The table below gives the density and volume per atom of 12 crystals that contain germanium, calculated with PBE in VASP.

```
crystal          structure  density (g/cm³)  volume per atom (Å³)
CsGe2                Pn-3m              2.2                 68.97
Si2GeC3             P6/mmm              2.5                 18.62
Sc2GeSe               P6mm              3.9                 25.70
MgGe3N                 R3m              4.2                 20.42
CsGeI3    cubic perovskite              4.6                 42.03
ZnGe2N                Pmmm              5.3                 17.67
Ge2Se3                R-3m              5.3                 24.01
GeSn2O2               P6mm              5.8                 19.46
In2GeO6              Fm-3m              6.6                 11.19
ZrPd3Ge2             P-4m2              8.4                 18.31
PtGe               WC type             12.7                 17.44
W3Ge2                P-3m1             13.5                 17.08
```

Crystals with a higher density tend to have a smaller volume per atom. Compare CsGeI3 with Si2GeC3: the density is 4.6 g/cm³ for CsGeI3 and 2.5 g/cm³ for Si2GeC3, so CsGeI3 has the higher density. Its volume per atom, however, is larger, 42.03 Å³ against 18.62 Å³. CsGeI3 takes up more volume per atom than Si2GeC3, yet it is denser. This is explained by its mean atomic mass of 117.2 u, compared with 27.5 u, as density is mass over volume per atom. A further case is PtGe compared with In2GeO6. Although PtGe has the higher density (12.7 g/cm³ versus 6.6 g/cm³), its volume per atom is larger, at 17.44 Å³ versus 11.19 Å³. The higher density of PtGe comes from its heavier atoms: 133.9 u on average, against 44.3 u for In2GeO6. This outweighs the larger volume per atom of PtGe, because density is mean atomic mass over volume per atom. The density ranges from 2.2 g/cm³ for CsGe2 to 13.5 g/cm³ for W3Ge2.